## Films that contain nitrogen compared by surface energy and mean nearest-neighbour distance

Below are the surface energy and mean nearest-neighbour distance of 12 films that contain nitrogen. Each value comes from a CHGNet 0.3.0 calculation carried out in the chgnet package.

```
crystal,crystal structure,film,surface energy (J/m²),mean nearest-neighbour distance (Å)
GaIn2Sb2N(100),I-4m2,8.2 Å,0.16,2.4113
CaCd2C3N6(010),C2/m,10.7 Å,0.22,1.5114
ZrRuN2(11-20),R-3m,6.6 Å,0.36,2.0462
ScAlGaN3(110),I4mm,6.5 Å,0.36,2.0301
GaN(10-10),wurtzite,8.4 Å,1.01,1.9030
NaSi2N3(110),Cmc2_1,14.3 Å,1.13,1.8263
HfTaN2(11-20),P-6m2,4.5 Å,1.20,2.0961
GaAlN2(11-20),R3m,6.3 Å,1.33,1.8536
ZrHfN2(10-10),R-3m,4.6 Å,1.38,2.1079
Si2N2O(110),Cmc2_1,14.1 Å,1.57,1.6717
AlN(110),zinc blende,20.1 Å,1.64,1.8785
NbWCN(010),Cm,7.3 Å,1.74,2.1234
```

The surface energy ranges from 0.16 J/m² for GaIn2Sb2N(100) up to 1.74 J/m² for NbWCN(010). Sorting the crystals by mean nearest-neighbour distance leaves their surface energy without any recognisable pattern.